**Computed band gaps, crystals that contain indium**

For 10 crystals that contain indium, the table gives the band gaps as calculated with LDA in GPAW. We relax the crystal structures with PBEsol before these calculations. The column for mean atomic mass comes from the formula alone.

| crystal | structure | mean atomic mass (u) | band gap (eV) |
|---|---|---|---|
| Al2GaInO6 | R3 | 33 | 3.1 |
| MgIn2O4 | Imma | 45 | 1.3 |
| ScGaIn2N4 | P3m1 | 50 | 0.9 |
| GaIn2P3 | Imm2 | 65 | 0.7 |
| Al3Ga2InSb6 | Pm | 89 | 0.4 |
| GaIn3N4 | P3m1 | 59 | 0.0 |
| Ga5In2Sb5P2 | Cm | 89 | 0.0 |
| GaInTe2 | I4cm | 110 | 0.0 |
| In2CuRh | P4/mmm | 99 | 0.0 |
| AlInSi | half-Heusler | 57 | 0.0 |

Crystals with a larger band gap mostly have a lower mean atomic mass. One departure is seen for Al3Ga2InSb6, whose band gap of 0.4 eV is larger than the 0.0 eV of AlInSi, while its mean atomic mass of 89 u is higher than the 57 u of AlInSi.